Computed distance to the site's neighbours and change in volume per atom for antimony-doped crystals that contain tellurium

This report covers 16 antimony-doped crystals that contain tellurium. Their distance to the site's neighbours and change in volume per atom were obtained from PBE calculations carried out in VASP and are given in the following table.

```
crystal     crystal structure                                                                defect  mean distance to neighbours (Å)  change in volume (%)
HgTe                   P3_121                                            Sb-doped, cell of 24 atoms                            2.950                  -2.0
Pb3TeSeS                 P3m1                                            Sb-doped, cell of 24 atoms                            3.168                  -1.0
GeTe                      R3m  Sb-doped, +1.6% biaxial strain in the (0001) plane, cell of 32 atoms                            2.976                  -1.0
Pb6Te5Se                 C2/m                                            Sb-doped, cell of 24 atoms                            3.182                  -0.9
Zn2Cd2TeS3               P3m1                                            Sb-doped, cell of 32 atoms                            2.708                  -0.7
Cd4Te2SeS                 R3m                                            Sb-doped, cell of 32 atoms                            2.781                  -0.3
CdTe                   P3_121                                            Sb-doped, cell of 24 atoms                            2.804                  -0.2
MgCd2Te3                 P3m1                                            Sb-doped, cell of 24 atoms                            2.816                  -0.2
ZnHgTeS                   R3m                                            Sb-doped, cell of 28 atoms                            2.645                  -0.1
CdSnPb4Te6              P-3m1                                            Sb-doped, cell of 36 atoms                            3.155                   0.4
Cd3Te2Se                 Imm2                                            Sb-doped, cell of 30 atoms                            2.791                   1.1
Cd5Te4S                   R3m                                            Sb-doped, cell of 30 atoms                            3.043                   1.7
Cd4HgTe5                  R3m                                            Sb-doped, cell of 30 atoms                            3.055                   2.0
ZnCdTe2                 P-4m2                                            Sb-doped, cell of 32 atoms                            3.019                   2.1
ZnCd2TeSeS               Pmm2                                            Sb-doped, cell of 24 atoms                            2.721                   2.8
PtTeSe                   P3m1                                            Sb-doped, cell of 27 atoms                            2.887                   3.1
```

The data do not show any evident connection between the change in volume per atom and the distance to the site's neighbours. The largest change in volume per atom in the table belongs to Sb-doped PtTeSe (3.1 %), the smallest to Sb-doped HgTe (-2.0 %).